The 7 crystals that contain selenium in this table are compared by minimum direct gap and mean nearest-neighbour distance. The calculations used PBEsol and were run in GPAW.

```
crystal             minimum direct gap (eV)  mean nearest-neighbour distance (Å)
MgCd3Te2Se2 (P3m1)                     0.35                                2.685
CuBiTeSe (R3m)                         0.75                                2.592
K2VAgSe4 (Fddd)                        1.05                                2.592
ZnBeTeSe (R3m)                         1.43                                2.327
Ba4Y2ScAlSe10 (Cm)                     1.52                                2.758
Ba2SeS (P4/mmm)                        1.85                                3.231
Mg2ZnCdSeS3 (Cm)                       1.98                                2.405
```

Here the minimum direct gap and the mean nearest-neighbour distance do not vary together in any recognizable way.